Mean nearest-neighbour distance and Young's modulus for a set of crystals that contain aluminium

Using tblite at the GFN1-xTB level, we obtained the mean nearest-neighbour distance and Young's modulus of 11 crystals that contain aluminium, as listed below.

```json
[
  {"crystal": "Al2AsP (Pmmn)", "mean nearest-neighbour distance (Å)": 2.533, "Young's modulus (GPa)": 101.82},
  {"crystal": "Al3In4P7 (R3m)", "mean nearest-neighbour distance (Å)": 2.472, "Young's modulus (GPa)": 74.58},
  {"crystal": "GaAlAs2 (Cm)", "mean nearest-neighbour distance (Å)": 2.441, "Young's modulus (GPa)": 76.46},
  {"crystal": "Al2InP3 (I-4m2)", "mean nearest-neighbour distance (Å)": 2.435, "Young's modulus (GPa)": 81.80},
  {"crystal": "AlGa3SbP3 (P3m1)", "mean nearest-neighbour distance (Å)": 2.433, "Young's modulus (GPa)": 72.21},
  {"crystal": "AlGa7As6P2 (R3)", "mean nearest-neighbour distance (Å)": 2.423, "Young's modulus (GPa)": 87.77},
  {"crystal": "AlGa2As2P (P1)", "mean nearest-neighbour distance (Å)": 2.419, "Young's modulus (GPa)": 62.92},
  {"crystal": "Al2Ga3As4P (Cm)", "mean nearest-neighbour distance (Å)": 2.419, "Young's modulus (GPa)": 79.97},
  {"crystal": "Al6SbAsP4 (C222)", "mean nearest-neighbour distance (Å)": 2.398, "Young's modulus (GPa)": 78.37},
  {"crystal": "Al6As5P (Cm)", "mean nearest-neighbour distance (Å)": 2.392, "Young's modulus (GPa)": 76.80},
  {"crystal": "Al4As3P (Pc)", "mean nearest-neighbour distance (Å)": 2.389, "Young's modulus (GPa)": 79.96}
]
```

No clear relation between Young's modulus and mean nearest-neighbour distance is apparent in this table.